For 6 crystals of space group Fd-3m, the bulk modulus, Debye temperature and effective electron mass were calculated with PBE using GPAW and are given below.

```json
[
  {"crystal": "TiO2", "bulk modulus (GPa)": 92, "elastic Debye temperature (K)": 358.98, "electron mass (mₑ)": 0.973},
  {"crystal": "Ta2Zn2O7", "bulk modulus (GPa)": 141, "elastic Debye temperature (K)": 449.54, "electron mass (mₑ)": 0.286},
  {"crystal": "Ba2Ta2O7", "bulk modulus (GPa)": 152, "elastic Debye temperature (K)": 456.92, "electron mass (mₑ)": 0.817},
  {"crystal": "Sr2Ta2O7", "bulk modulus (GPa)": 152, "elastic Debye temperature (K)": 508.24, "electron mass (mₑ)": 0.760},
  {"crystal": "Ge3N4", "bulk modulus (GPa)": 222, "elastic Debye temperature (K)": 762.44, "electron mass (mₑ)": 0.175},
  {"crystal": "Si3N4", "bulk modulus (GPa)": 294, "elastic Debye temperature (K)": 1270.62, "electron mass (mₑ)": 0.384}
]
```

The Debye temperature ranges from 358.98 K for TiO2 to 1270.62 K for Si3N4. The Debye temperature and the bulk modulus tend to rise together: a higher Debye temperature usually comes with a higher bulk modulus. A mean Debye temperature of 471.57 K is found for the 3 crystals that contain tantalum, against 797.35 K for the remaining ones.